Gathered in the table are 8 point defects in crystals that contain oxygen, together with their gap between filled and empty levels and maximum atomic spin moment as calculated with VASP 6.6.1 using LAK. The crystal structures used here had previously been relaxed with PBEsol.

| crystal | crystal structure | defect | gap between filled and empty levels (eV) | max. spin moment of an atom (μB) |
|---|---|---|---|---|
| GdB3O6 | C2/c | Y-doped, cell of 40 atoms | 5.28 | 6.706 |
| NaRhO2 | R-3m | 25% Mg, −3% biaxial strain in the (0001) plane | 1.24 | 0.841 |
| YVO4 | I4_1/amd | V vacancy, cell of 35 atoms | 1.19 | 0.397 |
| FeBO3 | R-3c | Fe vacancy, cell of 39 atoms | 0.89 | 4.163 |
| ScAl3O6 | R3 | Al vacancy (site 2 of 3), cell of 39 atoms | 0.00 | 0.401 |
| Al2O3 | R-3c | Al vacancy, cell of 39 atoms | 0.00 | 0.437 |
| ScInO3 | R3c | Zn-doped, cell of 40 atoms | 0.00 | 0.109 |
| ScInCdO4 | R3m | Cl-doped, cell of 28 atoms | 0.00 | 0.165 |

Averaged over the 3 crystals that contain scandium, the gap between filled and empty levels is 0.00 eV, while the other crystals average 1.72 eV. Taken together, the entries show the maximum atomic spin moment growing with the gap between filled and empty levels in most cases, so that a larger gap between filled and empty levels mostly goes with a larger maximum atomic spin moment. One pair that goes against it is the V vacancy in YVO4 and the Al vacancy in Al2O3. Although the V vacancy in YVO4 has the larger gap between filled and empty levels, 1.19 eV compared with 0.00 eV, its maximum atomic spin moment of 0.397 μB is smaller than the 0.437 μB of the Al vacancy in Al2O3.